Films that contain germanium: density of states near the Fermi level and work function

This table collects calculated density of states near the Fermi level and work function for 7 films that contain germanium, obtained with PBE in VASP 6.6.1. All structures used here had first been relaxed with LDA.

| crystal | crystal structure | film | DOS within 0.2 eV of the Fermi level (states/eV per atom) | work function (eV) |
|---|---|---|---|---|
| NiGe(100) | Pnma | 10.5 Å | 0.431 | 4.592 |
| W3Si4Ge2(100) | C2/m | 17.8 Å | 0.313 | 4.639 |
| CaZnBeGe2(100) | P4/nmm | 4.0 Å | 0.446 | 3.867 |
| BaZrGe2(100) | Pmn2_1 | 7.8 Å | 0.496 | 2.781 |
| Pd2Pt4Ge3(010) | Amm2 | 17.4 Å | 0.269 | 4.960 |
| Ni4Si2GeSn(100) | – | 9 Å, Sn at the surface | 0.345 | 4.273 |
| Si2GeC(11-20) | R3m | 5.0 Å | 0.305 | 4.828 |

The highest density of states near the Fermi level belongs to BaZrGe2(100), at 0.496 states/eV per atom, while Pd2Pt4Ge3(010) has the lowest, at 0.269 states/eV per atom. The density of states near the Fermi level and the work function tend to move in opposite directions: a higher density of states near the Fermi level usually goes with a smaller work function. NiGe(100) goes against this tendency: its density of states near the Fermi level is higher than that of Ni4Si2GeSn(100) (0.431 states/eV per atom against 0.345 states/eV per atom), yet its work function is larger (4.592 eV against 4.273 eV). For the 3 crystals that contain silicon, the mean density of states near the Fermi level comes to 0.321 states/eV per atom. The remaining crystals have a mean of 0.410 states/eV per atom.